## Point defects in crystals that contain niobium: density of states near the Fermi level and change in volume per atom

All density of states near the Fermi level and change in volume per atom values in the following table come from PBEsol calculations in VASP 6.6.1. The table covers 9 point defects in crystals that contain niobium.

```
crystal     crystal structure                                                                defect  DOS within 0.4 eV of the Fermi level (states/eV per atom)  change in volume (%)
TiNbPb2O6              P4/mmm                                                               16.7% N                                                       0.00                 2.817
NbN                   WC type                                            Zr-doped, cell of 36 atoms                                                       0.19                 0.634
Ta3Nb5N8                 P3m1                                                               12.5% C                                                       0.22                 0.671
TaNbAsP                  Imm2                                            Hf-doped, cell of 36 atoms                                                       0.25                 0.640
Ti2Ta2NbC5                R3m                                                                25% Hf                                                       0.28                 1.096
TaNb3CN3                 Pmm2                                                               8.33% O                                                       0.30                 0.117
NbSi2                  P6_222                                                               11.1% V                                                       0.34                -1.367
TiNbAlC                 P-6m2  Ge-doped, +0.5% biaxial strain in the (0001) plane, cell of 32 atoms                                                       0.35                -0.640
NbW2Mo                   P2/m                       12.5% Hf, +1% biaxial strain in the (001) plane                                                       0.47                 0.158
```

No crystal in the table has a change in volume per atom above that of TiNbPb2O6 with 16.7% N (2.817 %) or below that of NbSi2 with 11.1% V (-1.367 %). On the whole, density of states near the Fermi level falls as change in volume per atom rises in this table, though not in every case. Compare Ti2Ta2NbC5 with 25% Hf with Zr-doped NbN: with change in volume per atom values of 1.096 % and 0.634 %, the change in volume per atom of Ti2Ta2NbC5 with 25% Hf is larger. Its density of states near the Fermi level, however, is higher, at 0.28 states/eV per atom against 0.19 states/eV per atom. Another pair that breaks the pattern is NbW2Mo with 12.5% Hf and NbSi2 with 11.1% V. Of the two, NbW2Mo with 12.5% Hf has the larger change in volume per atom (0.158 % against -1.367 %), but its density of states near the Fermi level of 0.47 states/eV per atom is higher than the 0.34 states/eV per atom found for NbSi2 with 11.1% V.